Crystals that contain yttrium: net spin moment per atom, formation energy and volume per atom

These are calculated values, not measured ones: net spin moment per atom, formation energy and volume per atom for 9 crystals that contain yttrium, computed with PBE+U using VASP 6.6.1. The mean atomic mass is given by the composition, so it does not come out of the calculations.

| crystal | structure | net moment per atom (μB) | mean atomic mass (u) | formation energy (eV/atom) | volume per atom (Å³) |
|---|---|---|---|---|---|
| EuY2ReC7 | Cmcm | 0.72 | 54.55 | 0.469 | 13.1 |
| GdY2MoB7 | Cmcm | 0.66 | 46.06 | -0.567 | 12.1 |
| NaYMn6O8 | R3 | 0.00 | 35.59 | -2.026 | 12.9 |
| YCr3AgO8 | P3m1 | 0.46 | 36.98 | -2.097 | 12.3 |
| Sr2YFe4O8 | Cmmm | 0.07 | 41.03 | -2.324 | 13.9 |
| YV3CuO8 | P3m1 | 0.23 | 33.33 | -2.508 | 11.8 |
| YAl4Ni3O12 | Im-3 | 0.05 | 28.25 | -2.554 | 9.2 |
| Na3YV2O8 | P-3m1 | 0.00 | 27.70 | -2.640 | 15.2 |
| LiYCo2F8 | I422 | 0.00 | 30.47 | -3.138 | 12.0 |

Averaged over the 6 entries that contain oxygen, the net spin moment per atom is 0.14 μB. The remaining crystals average 0.46 μB. There is a tendency for the mean atomic mass to be higher where the net spin moment per atom is larger. YAl4Ni3O12 has a larger net spin moment per atom than NaYMn6O8 (0.05 μB vs. 0.00 μB), yet the mean atomic mass of YAl4Ni3O12 is lower: 28.25 u vs. 35.59 u.